## Outward shift of the neighbours and maximum shift of a host atom of point defects in crystals that contain antimony from calculation

This table gives the outward shift of the neighbours and maximum shift of a host atom of 10 point defects in crystals that contain antimony. Every value was computed with PBE+D3(BJ) using VASP 6.6.1.

| crystal | crystal structure | defect | mean outward shift of neighbours (Å) | max. shift of a host atom (Å) |
|---|---|---|---|---|
| Sb4Te3Se3 | Cm | Te-on-Sb antisite (site 2 of 4), cell of 30 atoms | 0.035 | 0.181 |
| BiSb3Se6 | R3m | Sb vacancy (site 2 of 3), cell of 29 atoms | 0.004 | 0.268 |
| BiSbTe2 | P3m1 | Bi vacancy (site 1 of 3), cell of 35 atoms | −0.036 | 0.240 |
| Sb2Te2S | P1 | Sb-on-S antisite (site 1 of 3), cell of 30 atoms | −0.045 | 0.243 |
| Bi5SbTe8Se | Cm | Se-on-Te antisite (site 6 of 8), cell of 30 atoms | −0.049 | 0.059 |
| ScSb3Te4Se2 | R3m | Sb-on-Te antisite (site 4 of 4), cell of 30 atoms | −0.057 | 0.134 |
| Sb2Te3 | R-3m | Sb-on-Te antisite (6-fold site), cell of 35 atoms | −0.071 | 0.073 |
| InSb3Se6 | R3m | Se vacancy (site 5 of 6), cell of 29 atoms | −0.152 | 0.160 |
| Bi5SbTe6 | P3m1 | Te vacancy (site 3 of 6), cell of 35 atoms | −0.157 | 0.175 |
| Sb8Se5S7 | Pm | Se vacancy (site 3 of 5), cell of 39 atoms | −0.208 | 0.573 |

The Te-on-Sb antisite in Sb4Te3Se3 has the largest outward shift of the neighbours in the table, at 0.035 Å, and the Se vacancy in Sb8Se5S7 the smallest, at −0.208 Å. Here, maximum shift of a host atom and outward shift of the neighbours show no consistent connection.